Below you will find 15 point defects in crystals that contain tungsten, each with its density of states near the Fermi level and defect formation energy. These numbers were calculated, not measured: the method is PBE+D3(BJ), and the program is VASP 6.6.1.

```json
[
  {"crystal": "TaWMo2S8", "crystal structure": "Pmm2", "defect": "Mo vacancy (site 2 of 2), cell of 23 atoms", "DOS within 0.4 eV of the Fermi level (states/eV per atom)": 0.59, "defect formation energy (eV)": 6.957},
  {"crystal": "NbWMo2S8", "crystal structure": "P3m1", "defect": "Mo vacancy (site 1 of 2), cell of 35 atoms", "DOS within 0.4 eV of the Fermi level (states/eV per atom)": 0.41, "defect formation energy (eV)": 6.914},
  {"crystal": "NbWS4", "crystal structure": "R3m", "defect": "W vacancy, cell of 23 atoms", "DOS within 0.4 eV of the Fermi level (states/eV per atom)": 0.65, "defect formation energy (eV)": 6.263},
  {"crystal": "TaWSe2S2", "crystal structure": "P-6m2", "defect": "W vacancy, cell of 23 atoms", "DOS within 0.4 eV of the Fermi level (states/eV per atom)": 0.69, "defect formation energy (eV)": 6.021},
  {"crystal": "NbW2MoSe8", "crystal structure": "Pmm2", "defect": "W vacancy (site 1 of 2), cell of 23 atoms", "DOS within 0.4 eV of the Fermi level (states/eV per atom)": 0.62, "defect formation energy (eV)": 4.865},
  {"crystal": "TaVW2Se8", "crystal structure": "Pmm2", "defect": "W vacancy (site 1 of 2), cell of 23 atoms", "DOS within 0.4 eV of the Fermi level (states/eV per atom)": 0.63, "defect formation energy (eV)": 4.636},
  {"crystal": "NbW3SeS7", "crystal structure": "P3m1", "defect": "S vacancy (site 5 of 7), cell of 35 atoms", "DOS within 0.4 eV of the Fermi level (states/eV per atom)": 0.21, "defect formation energy (eV)": 3.631},
  {"crystal": "NbVW2S8", "crystal structure": "Pmm2", "defect": "S vacancy (site 3 of 4), cell of 23 atoms", "DOS within 0.4 eV of the Fermi level (states/eV per atom)": 0.38, "defect formation energy (eV)": 3.630},
  {"crystal": "NbW3Se8", "crystal structure": "Pmm2", "defect": "Nb-on-Se antisite (site 2 of 4), cell of 24 atoms", "DOS within 0.4 eV of the Fermi level (states/eV per atom)": 0.19, "defect formation energy (eV)": 3.153},
  {"crystal": "WTe2", "crystal structure": "Pmn2_1", "defect": "Te vacancy (site 1 of 4), cell of 23 atoms", "DOS within 0.4 eV of the Fermi level (states/eV per atom)": 0.34, "defect formation energy (eV)": 2.529},
  {"crystal": "W2Mo2Te7Se", "crystal structure": "Pm", "defect": "Te-on-W antisite (next to 2 Mo and 6 Te), cell of 24 atoms", "DOS within 0.4 eV of the Fermi level (states/eV per atom)": 0.38, "defect formation energy (eV)": 2.063},
  {"crystal": "ReW2MoS8", "crystal structure": "Pmm2", "defect": "Mo interstitial, cell of 25 atoms", "DOS within 0.4 eV of the Fermi level (states/eV per atom)": 0.31, "defect formation energy (eV)": 1.788},
  {"crystal": "TiWTe2S2", "crystal structure": "P-6m2", "defect": "Ti-on-Te antisite, cell of 24 atoms", "DOS within 0.4 eV of the Fermi level (states/eV per atom)": 0.51, "defect formation energy (eV)": 1.041},
  {"crystal": "TaWS4", "crystal structure": "P-6m2", "defect": "W-on-Ta antisite, cell of 24 atoms", "DOS within 0.4 eV of the Fermi level (states/eV per atom)": 0.27, "defect formation energy (eV)": 0.605},
  {"crystal": "TaWMo2Se8", "crystal structure": "P-6m2", "defect": "W-on-Mo antisite, cell of 36 atoms", "DOS within 0.4 eV of the Fermi level (states/eV per atom)": 0.20, "defect formation energy (eV)": 0.355}
]
```

Of all the crystals in the table, the W vacancy in TaWSe2S2 has the highest density of states near the Fermi level, 0.69 states/eV per atom, and the Nb-on-Se antisite in NbW3Se8 has the lowest, 0.19 states/eV per atom. There is a tendency here: a higher defect formation energy usually goes along with a higher density of states near the Fermi level. Here is one case that does not fit: the defect formation energy is 3.631 eV for the S vacancy in NbW3SeS7 and 1.041 eV for the Ti-on-Te antisite in TiWTe2S2, while the density of states near the Fermi level is 0.21 states/eV per atom for the S vacancy in NbW3SeS7 and 0.51 states/eV per atom for the Ti-on-Te antisite in TiWTe2S2, so the S vacancy in NbW3SeS7 has the lower density of states near the Fermi level of the two. For these defect energies, the defects are neutral and the atoms are exchanged with the pure elements.